# A survey of formation energy and minimum direct gap in crystals of three elements

The following table gathers calculated values of the formation energy and minimum direct gap for 11 crystals of three elements. All of them come from PBEsol calculations carried out in VASP.

| crystal | structure | formation energy (eV/atom) | minimum direct gap (eV) |
|---|---|---|---|
| LaSc3O6 | P3m1 | -3.444 | 3.542 |
| NaInS2 | I-42d | -0.862 | 1.961 |
| LaTaO4 | C2/m | -3.219 | 4.153 |
| GaB4P5 | Cm | -0.310 | 0.505 |
| Hf3GeO8 | Pmm2 | -3.077 | 2.082 |
| CaPbO3 | I4/mcm | -1.731 | 0.263 |
| ScInN2 | I-42d | -0.865 | 2.312 |
| B5P4N | Cm | -0.390 | 1.089 |
| Ca3Ta2O8 | R-3m | -2.996 | 4.056 |
| Sc2GeS4 | I-4m2 | -1.405 | 0.887 |
| Mg4CI4 | I4/mmm | -0.411 | 0.529 |

The minimum direct gap spans a range from 0.263 eV for CaPbO3 to 4.153 eV for LaTaO4. On the whole, the formation energy is lower in crystals whose minimum direct gap is larger, although not in every case. The tendency breaks down for B5P4N and CaPbO3: B5P4N has the larger minimum direct gap of the two (1.089 eV against 0.263 eV), yet its formation energy (-0.390 eV/atom) is higher than that of CaPbO3 (-1.731 eV/atom). A useful split is between the 5 crystals that contain oxygen and the others. The mean minimum direct gap is 2.819 eV for the former and 1.214 eV for the latter.